# Calculated gap between filled and empty levels and maximum atomic spin moment for point defects in crystals that contain nitrogen

For 7 point defects in crystals that contain nitrogen, the gap between filled and empty levels and maximum atomic spin moment were calculated with r2SCAN+D4 using VASP, and the results are collected in the table below. Prior to these calculations, all structures had been relaxed using PBE.

| crystal | crystal structure | defect | gap between filled and empty levels (eV) | max. spin moment of an atom (μB) |
|---|---|---|---|---|
| Ga5InN6 | Pm | Ga vacancy (site 2 of 5), cell of 23 atoms | 0.38 | 0.53 |
| Si2N2O | Cmc2_1 | N vacancy, cell of 29 atoms | 1.32 | 0.18 |
| SiC2N4 | Pn-3m | Al-doped, cell of 28 atoms | 0.00 | 0.22 |
| Al3Ga2InN6 | P3m1 | Al interstitial, cell of 49 atoms | 0.15 | 0.12 |
| Ga3AlN4 | P-43m | Al vacancy, cell of 31 atoms | 0.62 | 0.48 |
| Si3N4 | P31c | S-doped, cell of 28 atoms | 0.58 | 0.13 |
| Li3N | P6/mmm | C-doped, +1% biaxial strain in the (0001) plane, cell of 32 atoms | 0.00 | 0.36 |

No clear relationship between the gap between filled and empty levels and the maximum atomic spin moment emerges from this table.